### A survey of crystals that contain manganese: computed density of states near the Fermi level, density and maximum atomic spin moment

Calculations with VASP at the PBE level supply the density of states near the Fermi level, density and maximum atomic spin moment of the 8 crystals that contain manganese assembled in the table.

| crystal | structure | DOS within 0.2 eV of the Fermi level (states/eV per atom) | density (g/cm³) | max. spin moment of an atom (μB) |
|---|---|---|---|---|
| MnAlAu2 | Heusler | 0.4 | 12.1 | 3.773 |
| MnCoRh6 | P-6m2 | 1.4 | 11.2 | 3.039 |
| MnFeNi3Pd3 | P4mm | 0.7 | 9.6 | 3.580 |
| MnAuSi | half-Heusler | 0.2 | 8.6 | 3.857 |
| MnFe | CsCl type | 1.2 | 8.3 | 1.642 |
| MnFe2Ni3 | P2/m | 0.7 | 8.2 | 3.269 |
| MnAs | Pnma | 1.0 | 7.0 | 2.706 |
| MnWF6 | R-3 | 0.8 | 4.4 | 4.517 |

The highest density of states near the Fermi level in the set belongs to MnCoRh6 (1.4 states/eV per atom), and the lowest to MnAuSi (0.2 states/eV per atom). Taken together, the entries show the maximum atomic spin moment falling as the density of states near the Fermi level grows in most cases, so that a higher density of states near the Fermi level mostly goes with a smaller maximum atomic spin moment. One pair that goes against it is MnWF6 and MnAlAu2. Although MnWF6 has the higher density of states near the Fermi level, 0.8 states/eV per atom compared with 0.4 states/eV per atom, its maximum atomic spin moment of 4.517 μB is larger than the 3.773 μB of MnAlAu2.